### Computed minimum direct gap and mean nearest-neighbour distance for crystals that contain zirconium

The table holds 13 crystals that contain zirconium. It lists their minimum direct gap and mean nearest-neighbour distance. VASP 6.6.1 was used to compute these with r2SCAN+rVV10.

```
crystal	structure	minimum direct gap (eV)	mean nearest-neighbour distance (Å)
ZrC	zinc blende	0.8	2.2004
Zr2As2S	P-3m1	1.0	2.6389
ZrHfSe2S2	Pm	1.1	2.5846
ZrSnSe3S	P3m1	1.3	2.6587
ZrTiN2Cl2	Pmm2	1.3	2.2096
Zr3Ge3N8	R3	2.7	1.8926
ZrTiO4	I-4m2	2.9	1.9829
ZrHfO4	R-3m	4.1	2.1791
ZrO2	P2_1/c	4.2	2.0892
SrZrO3	P4mm	4.2	2.1895
ZrHfGe2O8	I-4m2	4.8	1.8171
ZrHfO4	I-4m2	4.8	2.0591
Mg2ZrSiO6	R3	5.3	1.8712
```

- Crystals with a larger minimum direct gap mostly have a smaller mean nearest-neighbour distance. This is a tendency, not a strict rule.
- ZrSnSe3S and ZrC go against this tendency. ZrSnSe3S has the larger minimum direct gap, 1.3 eV against 0.8 eV. Yet its mean nearest-neighbour distance is larger, 2.6587 Å against 2.2004 Å.
- SrZrO3 and Zr3Ge3N8 likewise go against the tendency. The minimum direct gap of SrZrO3 (4.2 eV) is larger than that of Zr3Ge3N8 (2.7 eV). Even so, the mean nearest-neighbour distance of SrZrO3 (2.1895 Å) is larger than that of Zr3Ge3N8 (1.8926 Å).
- The mean nearest-neighbour distance ranges from 1.8171 Å to 2.6587 Å. The low end is ZrHfGe2O8. The high end is ZrSnSe3S.